# Computed mean nearest-neighbour distance, formation energy and density of states near the Fermi level of crystals that contain lithium

The table lists mean nearest-neighbour distance, formation energy and density of states near the Fermi level for 10 crystals that contain lithium. All values were calculated with PBE in CP2K 2026.2.

| crystal | mean nearest-neighbour distance (Å) | formation energy (eV/atom) | DOS within 0.2 eV of the Fermi level (states/eV per atom) |
|---|---|---|---|
| Li3Al2Bi2 (C2/m) | 2.8473 | -0.199 | 0.23 |
| LiAg2 (P-3m1) | 2.7791 | -0.119 | 0.29 |
| Li2CuSn (Heusler) | 2.7557 | -0.154 | 0.30 |
| SrLi2Ga2 (I4/mmm) | 2.7454 | -0.299 | 0.32 |
| NaLiSn4As4 (P2/m) | 2.7843 | -0.227 | 0.34 |
| LiPd (CsCl type) | 2.5955 | -0.366 | 0.35 |
| SrLi2Si2 (I4/mmm) | 2.6691 | -0.294 | 0.38 |
| LiNiSe2S2 (P2/m) | 2.3023 | -0.401 | 0.58 |
| LiNiAsO4 (I-4) | 1.8106 | -1.176 | 0.74 |
| Li2Cu2WS4 (I-42m) | 2.3493 | -0.449 | 0.82 |

The formation energy is highest for LiAg2 (-0.119 eV/atom). It is lowest for LiNiAsO4 (-1.176 eV/atom). In most pairs of crystals, the one with the higher density of states near the Fermi level has the lower formation energy. The tendency fails for LiAg2 and Li3Al2Bi2. The density of states near the Fermi level is 0.29 states/eV per atom for LiAg2 and 0.23 states/eV per atom for Li3Al2Bi2. The formation energy is -0.119 eV/atom for LiAg2 and -0.199 eV/atom for Li3Al2Bi2, so that of LiAg2 is higher.